Computed mean nearest-neighbour distance, formation energy, maximum atomic spin moment and density for a set of crystals of space group Cmm2

Listed below are 9 crystals of space group Cmm2 with their mean nearest-neighbour distance, formation energy, maximum atomic spin moment and density. All values were computed with PBEsol using VASP 6.6.1.

| crystal | mean nearest-neighbour distance (Å) | formation energy (eV/atom) | max. spin moment of an atom (μB) | density (g/cm³) |
|---|---|---|---|---|
| ZrTi2TaO8 | 1.98 | -3.138 | 0.441 | 6.044 |
| HfTiNb2O8 | 2.01 | -2.987 | 0.488 | 6.458 |
| RhWMo2O8 | 1.94 | -1.782 | 0.494 | 7.692 |
| Hf2TiVO8 | 1.95 | -3.162 | 0.918 | 7.229 |
| HfTiV2O8 | 1.90 | -2.880 | 1.000 | 6.010 |
| Ti2VWO8 | 1.94 | -2.687 | 1.535 | 6.053 |
| MnFe2NiB2 | 2.11 | -0.363 | 1.615 | 7.957 |
| Fe3Co2Ni2W | 2.45 | 0.004 | 2.245 | 11.006 |
| MnCdB4H16 | 1.30 | -0.002 | 4.298 | 2.004 |

No crystal in the table exceeds Fe3Co2Ni2W in density (11.006 g/cm³), and none falls below MnCdB4H16 (2.004 g/cm³). The table shows a broad positive relation between density and mean nearest-neighbour distance: a higher density usually accompanies a larger mean nearest-neighbour distance. An exception is RhWMo2O8: its density is higher than that of ZrTi2TaO8 (7.692 g/cm³ against 6.044 g/cm³), yet its mean nearest-neighbour distance is smaller (1.94 Å against 1.98 Å). Mean density: 8.250 g/cm³ for the 3 crystals that contain tungsten, 5.950 g/cm³ for the rest.